## Calculated band gap and density for crystals that contain oxygen

For 11 crystals that contain oxygen I calculated the band gap and density with MS2 in VASP. The results are in the table that follows.

<table>
<tr><th>crystal</th><th>band gap (eV)</th><th>density (g/cm³)</th></tr>
<tr><td>Nb4Sb2O (P-6m2)</td><td>0.0</td><td>8.1</td></tr>
<tr><td>Nb4N2O (P-6m2)</td><td>0.0</td><td>7.9</td></tr>
<tr><td>Ba2MnWO6 (Fm-3m)</td><td>0.6</td><td>7.4</td></tr>
<tr><td>SnO2 (P4_2/mnm)</td><td>1.4</td><td>6.9</td></tr>
<tr><td>GaInO3 (R3c)</td><td>2.0</td><td>7.0</td></tr>
<tr><td>SrTiO3 (cubic perovskite)</td><td>2.2</td><td>5.1</td></tr>
<tr><td>TiSiO4 (P2/c)</td><td>2.9</td><td>3.9</td></tr>
<tr><td>ScGaO3 (R3c)</td><td>4.1</td><td>5.1</td></tr>
<tr><td>LaYO3 (P3m1)</td><td>4.3</td><td>6.2</td></tr>
<tr><td>LaSc2AlO6 (R3)</td><td>4.8</td><td>5.1</td></tr>
<tr><td>LiAlO2 (R-3m)</td><td>7.1</td><td>3.5</td></tr>
</table>

No crystal in the table exceeds Nb4Sb2O in density (8.1 g/cm³), and none falls below LiAlO2 (3.5 g/cm³). Sorting the table by band gap puts most crystals in roughly the reverse order by density, so a larger band gap usually means a lower density. Not every crystal fits. Compared with SrTiO3, LaYO3 has a larger band gap (4.3 eV versus 2.2 eV) but a higher density (6.2 g/cm³ versus 5.1 g/cm³).